**Computed elastic constant C44 and elastic constant C11 for crystals that contain niobium**

We calculated the elastic constant C44 and elastic constant C11 of 16 crystals that contain niobium with PET-MAD-S 1.6, using UPET, and collect the results here. Only the mean atomic mass is not a calculated result. It is obtained from the chemical formula.

```
crystal,structure,C44 (GPa),C11 (GPa),mean atomic mass (u)
Ta2NbW5,I4/mmm,88.7,304,171.8
TaNbRu2,P4/mmm,33.7,318,119.0
Ta6NbC7,R-3m,203.0,425,90.2
TiNb3,P4/mmm,10.0,144,81.6
Ta2Nb3P5,R-3m,75.2,226,79.5
NbAl2Ru3,P-3m1,134.1,368,75.0
HfNbN2,P4/mmm,33.8,382,74.9
ZrHfNbN3,I4mm,69.3,406,67.4
Zr2TaNbN4,P-6m2,166.9,483,64.0
K6NbVSe8,R3,8.8,23,63.1
NbMo3C2N2,P3m1,177.9,451,54.1
Zr2Ti2NbWN6,P3m1,164.8,323,53.2
Nb4CN3,P3m1,39.0,213,53.2
Zr2Nb2CN3,R-3m,165.9,413,52.8
NbAlC,R3m,101.1,356,44.0
LiNbP2,R-3m,31.1,127,40.4
```

The elastic constant C44 is highest for Ta6NbC7, with 203.0 GPa, and lowest for K6NbVSe8, with 8.8 GPa. On the whole, a higher elastic constant C44 goes with a higher elastic constant C11, but not in every case.

Compare Ta2NbW5 and HfNbN2. The elastic constant C44 is higher for Ta2NbW5 (88.7 GPa against 33.8 GPa), but the elastic constant C11 of Ta2NbW5 is lower (304 GPa against 382 GPa), contrary to the trend. A second exception is Zr2Ti2NbWN6 against ZrHfNbN3: Zr2Ti2NbWN6 has the higher elastic constant C44 (164.8 GPa against 69.3 GPa), yet its elastic constant C11 of 323 GPa is lower than the 406 GPa of ZrHfNbN3. The 4 crystals that contain zirconium have a mean elastic constant C44 of 141.7 GPa, and the others one of 78.0 GPa.